For 9 point defects in crystals that contain silicon I calculated the change in volume per atom and distance to the site's neighbours with PBE, using SIESTA. The results are in the table.

```
crystal,crystal structure,defect,change in volume (%),mean distance to neighbours (Å)
PdRuSi2,Pmn2_1,12.5% Zn,0.83,2.594
SiSn3O8,R-3,"Bi-doped, cell of 24 atoms",3.76,2.299
Mg4SiGeO8,P3m1,"Sb-doped, cell of 28 atoms",6.67,2.378
NiSi2,fluorite,"Ga-doped, cell of 24 atoms",0.34,2.420
LaCu2Si2,I4/mmm,25% Pd,2.22,2.479
SiSn,I-4m2,6.67% B,-2.89,2.155
Mg2SiSnN4,I-4,25% S,18.56,2.334
Si3Ge4Sn,Amm2,"25% Bi, −2.4% biaxial strain in the (010) plane",9.49,2.762
SiGeSn2O8,Cmmm,"Sb-doped, cell of 24 atoms",1.98,2.107
```

Plotting the change in volume per atom against the distance to the site's neighbours for these crystals gave no clear pattern.